# Calculated formation energy, mean nearest-neighbour distance and density of states near the Fermi level of crystals of four elements

Calculations with PBEsol, carried out in VASP, gave the formation energy, mean nearest-neighbour distance and density of states near the Fermi level of 14 crystals of four elements shown in the table.

```
crystal             formation energy (eV/atom)  mean nearest-neighbour distance (Å)  DOS within 0.2 eV of the Fermi level (states/eV per atom)
TaW2MoP4 (Amm2)                        -0.6898                               2.4564                                                      0.381
SrCdPb2S6 (I-42m)                      -0.4258                               2.5580                                                      0.205
InCdCuO3 (P3m1)                        -0.9610                               2.1939                                                      0.300
CoPt3SiGe3 (Pm)                        -0.5241                               2.4023                                                      0.313
LuNi2SiB2 (I4/mmm)                     -0.1632                               2.1152                                                      0.350
Cu2AuPdSn2 (I4mm)                      -0.2141                               2.6488                                                      0.293
BaPd2SeC (P4mm)                        -0.1869                               2.4634                                                      0.363
Ti4NbC2N3 (R3m)                        -1.4486                               2.1250                                                      0.377
ZnCo3PdPt3 (P4mm)                      -0.1561                               2.6144                                                      1.010
Cs4VGaAs4 (I222)                       -0.4587                               2.8198                                                      0.222
HfTiW2Mo2 (Imm2)                       -0.0617                               2.7741                                                      0.489
Y4Sb2AsP (P2/m)                        -1.3896                               2.8977                                                      0.165
GaBSbN3 (Cm)                           -0.0740                               1.7248                                                      0.185
GaIn3AsN3 (Pm)                          0.0299                               2.1432                                                      0.118
```

With 1.010 states/eV per atom, ZnCo3PdPt3 showed the highest density of states near the Fermi level of all entries. At the other end, the density of states near the Fermi level of GaIn3AsN3 was 0.118 states/eV per atom. In this set of crystals, the mean nearest-neighbour distance varied without any apparent dependence on the density of states near the Fermi level.